For 12 crystals of space group C2, PBE calculations in Quantum ESPRESSO 7.5 yield the density, formation energy, volume per atom and minimum direct gap shown in the table. Calculations of this kind do not show whether all of these crystals can be made, and some of them exist only on paper.

```
crystal	density (g/cm³)	formation energy (eV/atom)	volume per atom (Å³)	minimum direct gap (eV)
Cs2BiAsO4	5.168	-1.3622	24.7	2.40
NaLiTaNbO6	4.963	-2.5587	13.4	3.96
Ge2Se3S	4.011	-0.2700	28.6	1.84
SiGe3O8	3.333	-1.8904	15.5	3.65
Li2TaNbO6	5.092	-2.5894	12.5	3.94
SiGe2SnO8	3.551	-1.8157	16.4	2.88
Si3SnO8	2.812	-2.4128	16.3	3.49
Cs2BiSbO4	5.339	-1.4057	25.7	2.31
ScInSi2O7	4.098	-2.7012	12.1	3.49
Cs2BiPO4	4.947	-1.4784	23.9	1.91
YScSi2O7	3.660	-3.1817	12.5	4.85
Ti2GeO6	2.699	-2.5480	18.1	3.78
```

The formation energy and the minimum direct gap mostly move in opposite directions across the table. Ti2GeO6 and ScInSi2O7 go the other way. Ti2GeO6 has the higher formation energy, -2.5480 eV/atom against -2.7012 eV/atom, and still its minimum direct gap is larger, 3.78 eV against 3.49 eV. Averaged over the 3 crystals that contain bismuth, the minimum direct gap is 2.21 eV. The other crystals average 3.54 eV. Replacing one element by the next in its group gives no consistent change in minimum direct gap: Cs2BiPO4 1.91 eV, Cs2BiAsO4 2.40 eV, Cs2BiSbO4 2.31 eV.